Survey of gap between filled and empty levels and outward shift of the neighbours across point defects in crystals that contain thallium

The table lists 11 point defects in crystals that contain thallium with their gap between filled and empty levels and outward shift of the neighbours. All values were calculated with r2SCAN in the unnamed code.

```
crystal,crystal structure,defect,gap between filled and empty levels (eV),mean outward shift of neighbours (Å)
Tl2HgSiTe4,I-42m,"Si vacancy, cell of 31 atoms",0.81,0.6
Tl3AsSe2S,Cm,"Tl-on-As antisite, cell of 28 atoms",0.74,0.3
CsKTl2O2,P-1,"K vacancy, cell of 35 atoms",0.00,0.3
Tl2O,–,"Tl vacancy, sheet, cell of 35 atoms",0.00,0.2
LuTlSe2,R-3m,"Se vacancy, cell of 27 atoms",0.66,0.2
TlGeI3,Cmcm,"Ge vacancy, cell of 29 atoms",0.75,0.1
Tl3SbS3,R3m,"Tl vacancy, cell of 27 atoms",0.00,0.1
TlCl,rock salt,"Tl vacancy, cell of 31 atoms",0.00,0.1
Tl3AsSe3,R3m,"As-on-Tl antisite, cell of 28 atoms",0.22,0.0
TlAgTe,Pnma,"Tl vacancy, cell of 23 atoms",0.00,0.0
RbTlTe,Pnma,"Tl-on-Rb antisite, cell of 24 atoms",1.50,-0.1
```

The table gives no sign of a clear link between the gap between filled and empty levels and the outward shift of the neighbours. We may divide the table into two groups. The 3 crystals that contain tellurium have a mean gap between filled and empty levels of 0.77 eV. The others have one of 0.30 eV.